The table lists the change in volume per atom and distance to the site's neighbours of 13 mercury-doped crystals, calculated with MACE-MPA-0+D3(BJ) in MACE 0.3.16.

| crystal | crystal structure | defect | change in volume (%) | mean distance to neighbours (Å) |
|---|---|---|---|---|
| InAlN2 | I-42d | Hg-doped, cell of 40 atoms | 2.351 | 2.231 |
| Ga5InN6 | P3m1 | Hg-doped, cell of 36 atoms | 2.253 | 2.255 |
| ScGaO3 | R3c | Hg-doped, cell of 40 atoms | 4.219 | 2.386 |
| Cu2AgPS4 | I-42m | Hg-doped, cell of 32 atoms | 2.636 | 2.539 |
| InP | zinc blende | Hg-doped, cell of 32 atoms | −0.423 | 2.567 |
| Al2In3As5 | R3m | Hg-doped, cell of 40 atoms | −0.073 | 2.608 |
| GaAlAs2 | P3m1 | Hg-doped, cell of 36 atoms | 1.259 | 2.614 |
| Al7As5P2 | R3m | Hg-doped, cell of 56 atoms | 0.802 | 2.623 |
| Ga4SeS3 | Cm | Hg-doped, cell of 32 atoms | 1.567 | 2.633 |
| ZnCd7Se8 | P3m1 | Hg-doped, cell of 48 atoms | 0.094 | 2.670 |
| Sb2Se3 | Pnma | Hg-doped, cell of 40 atoms | −0.121 | 2.712 |
| GaInSe2 | P-6m2 | Hg-doped, cell of 32 atoms | 0.095 | 2.732 |
| GaIn3Te2Se2 | P3m1 | Hg-doped, cell of 32 atoms | −0.440 | 2.839 |

- In most cases, the distance to the site's neighbours is smaller where the change in volume per atom is larger.
- Hg-doped Ga4SeS3 runs against this: its change in volume per atom is larger than that of Hg-doped InP (1.567 % against −0.423 %), yet its distance to the site's neighbours is larger (2.633 Å against 2.567 Å).
- Averaged over the 5 crystals that contain selenium, the distance to the site's neighbours is 2.717 Å. Averaged over the others, it is 2.478 Å.
- For Hg-doped GaIn3Te2Se2 the distance to the site's neighbours is 2.839 Å, the largest distance to the site's neighbours listed. For Hg-doped InAlN2 it is 2.231 Å, the smallest distance to the site's neighbours listed.